## Table of volume per atom, bulk modulus, density and formation energy for crystals that contain silver

For 10 crystals that contain silver, volume per atom, bulk modulus, density and formation energy were computed at the PBEsol level with SIESTA, as listed below. Whether every crystal here can actually be made is not settled by these calculations, and some are known only on paper.

| crystal | volume per atom (Å³) | bulk modulus (GPa) | density (g/cm³) | formation energy (eV/atom) |
|---|---|---|---|---|
| KAg3Br4 (Pm-3m) | 25.29 | 39.0 | 5.6 | −0.7702 |
| TlAgGeF6 (F-43m) | 17.16 | 42.2 | 5.4 | −1.9867 |
| Mg2AlAgTe4 (I-42m) | 32.17 | 42.3 | 4.5 | −0.5230 |
| AlGaAg2Te4 (I-4) | 30.10 | 52.1 | 5.7 | −0.1984 |
| AgCl (rock salt) | 20.42 | 54.6 | 5.8 | −0.4882 |
| Li2AlAg (F-43m) | 15.19 | 61.4 | 4.1 | −0.2580 |
| Ag3SbTe4 (Pm-3m) | 25.53 | 71.7 | 7.8 | 0.1750 |
| AgAu2Sn (P4/mmm) | 18.85 | 120.7 | 13.7 | −0.0838 |
| AgAu3 (Cu3Au type) | 16.98 | 154.4 | 17.1 | −0.0487 |
| TaAg3 (Cu3Au type) | 17.09 | 156.7 | 12.3 | 0.6393 |

The formation energy ranges from −1.9867 eV/atom for TlAgGeF6 to 0.6393 eV/atom for TaAg3. A higher formation energy tends to go with a higher bulk modulus in this set. The trend breaks for KAg3Br4 and TlAgGeF6. Although the formation energy of KAg3Br4 is higher, at −0.7702 eV/atom against −1.9867 eV/atom, its bulk modulus of 39.0 GPa is lower than the 42.2 GPa of TlAgGeF6.